## Films that contain boron and their calculated density of states near the Fermi level and work function

Using GPAW 26.7.0 with MS2, the density of states near the Fermi level and work function were calculated for 6 films that contain boron, and the results are collected below. The crystal structures had been relaxed beforehand with PBEsol.

| crystal | crystal structure | film | DOS within 0.2 eV of the Fermi level (states/eV per atom) | work function (eV) |
|---|---|---|---|---|
| GaBSbN(11-20) | P3m1 | 8.6 Å | 0.07 | 4.4 |
| ScB2(11-20) | P6/mmm | 7.8 Å | 0.35 | 3.7 |
| OsB2(100) | Pmmn | 4.3 Å | 0.36 | 5.0 |
| FeB(001) | Pnma | 5.9 Å | 0.47 | 4.7 |
| LuNi2B2C(100) | I4/mmm | 3.4 Å | 0.48 | 4.6 |
| Fe2B(101) | I4/mcm | 6.4 Å | 0.50 | 4.2 |

Among the crystals listed, OsB2(100) has the largest work function (5.0 eV) and ScB2(11-20) the smallest (3.7 eV). The density of states near the Fermi level and the work function of these crystals do not appear to be related in any systematic way.